Calculations were carried out with Quantum ESPRESSO at the PBEsol level for 7 crystals of space group Fm-3m. The longitudinal speed of sound, elastic constant C11, formation energy and density of states near the Fermi level obtained are listed below.

```
crystal    longitudinal speed of sound (km/s)  C11 (GPa)  formation energy (eV/atom)  DOS within 0.2 eV of the Fermi level (states/eV per atom)
Ba2MgWS6                                  4.5     101.91                       -1.30                                                        0.2
BaSrNb2O6                                 7.0     363.73                       -2.96                                                        0.3
CuAg7                                     4.1     153.91                        0.05                                                        0.3
CuAu7                                     3.4     195.18                        0.00                                                        0.3
BaNb2PbO6                                 6.0     350.20                       -2.52                                                        0.3
Ca3Ga                                     4.0      34.04                       -0.13                                                        0.7
AlIr7                                     5.5     551.65                       -0.22                                                        0.8
```

Among the crystals listed, the longitudinal speed of sound is highest for BaSrNb2O6, at 7.0 km/s, and lowest for CuAu7, at 3.4 km/s. A higher formation energy is, in most cases, accompanied by a lower longitudinal speed of sound.

Not every pair fits. For CuAg7 the formation energy is 0.05 eV/atom and the longitudinal speed of sound is 4.1 km/s. For CuAu7 they are 0.00 eV/atom and 3.4 km/s. The longitudinal speed of sound of CuAg7 is higher, although its formation energy is higher. When the crystals are divided according to whether they contain barium, mean longitudinal speeds of sound of 5.8 km/s (for the 3 that do) and 4.2 km/s (for the others) are found.